We have now calculated the Fermi velocity, density of states near the Fermi level and lattice parameter a for 6 crystals of space group P3m1 that contain phosphorus, using PBEsol in Quantum ESPRESSO, and the results are collected in the table.

```
crystal,mean Fermi velocity (×10⁵ m/s),DOS within 0.2 eV of the Fermi level (states/eV per atom),a (Å)
OsPbAsP,4.6,0.63,3.664
IrPbAsP,6.0,0.47,3.689
Pb2PH,6.1,0.26,3.942
CrFeAsP,3.2,0.63,3.467
MnPbAsP,3.8,0.71,3.481
ZnPbPN,3.6,0.35,3.770
```

Where the lattice parameter a is larger, the density of states near the Fermi level is usually lower. The trend does not hold for MnPbAsP compared with CrFeAsP. With 3.481 Å against 3.467 Å, MnPbAsP has the larger lattice parameter a, but its density of states near the Fermi level of 0.71 states/eV per atom is higher than that of CrFeAsP, which is 0.63 states/eV per atom. The lattice parameter a is largest for Pb2PH and smallest for CrFeAsP, with values of 3.942 Å and 3.467 Å.